Crystals that contain chlorine: band gaps

The table lists band gaps for 16 crystals that contain chlorine, calculated with revTPSS in VASP 6.6.1. Before this step, each structure was relaxed with PBE. The mass column is derived from the formula alone.

| crystal | mean atomic mass (u) | band gap (eV) |
|---|---|---|
| Cs2HgPdI3Cl3 (Fmm2) | 106.0 | 1.42 |
| BaHfGeCl (R3m) | 106.0 | 0.00 |
| BaHfSiCl (R3m) | 94.8 | 0.00 |
| BaHfNCl (R3m) | 91.3 | 0.15 |
| BaHfCCl (R3m) | 90.8 | 0.00 |
| Cs2HgPdCl6 (I4/mmm) | 78.6 | 1.35 |
| Li2Au3Cl6 (C2/m) | 74.3 | 0.00 |
| GeSnPb2Cl8 (Pm) | 74.1 | 2.98 |
| GePbCl4 (Pmn2_1) | 70.3 | 2.98 |
| CeClO (P4/nmm) | 63.9 | 0.00 |
| RbLaCl4 (R-3m) | 61.0 | 4.39 |
| NaBiCl2F2 (P4mm) | 56.8 | 2.89 |
| LuY2ClO4 (P4/mmm) | 56.5 | 1.58 |
| BaSrCl2F2 (Imma) | 55.6 | 5.80 |
| KLaCl4 (R-3m) | 53.3 | 4.36 |
| YClO (P4/nmm) | 46.8 | 5.15 |

- The table shows mean atomic mass falling as band gap rises. Crystals with a larger band gap mostly have a lower mean atomic mass.
- Compare Cs2HgPdI3Cl3 and Li2Au3Cl6: band gap is 1.42 eV and 0.00 eV, mean atomic mass is 106.0 u and 74.3 u. So Cs2HgPdI3Cl3 has the larger band gap but the higher mean atomic mass.
- Cs2HgPdCl6 is also an exception: it has the larger band gap (1.35 eV against 0.00 eV for CeClO), yet its mean atomic mass is higher, at 78.6 u against 63.9 u.
- Averaged over the 4 crystals that contain hafnium, band gap is 0.04 eV. Over the remaining crystals it is 2.74 eV.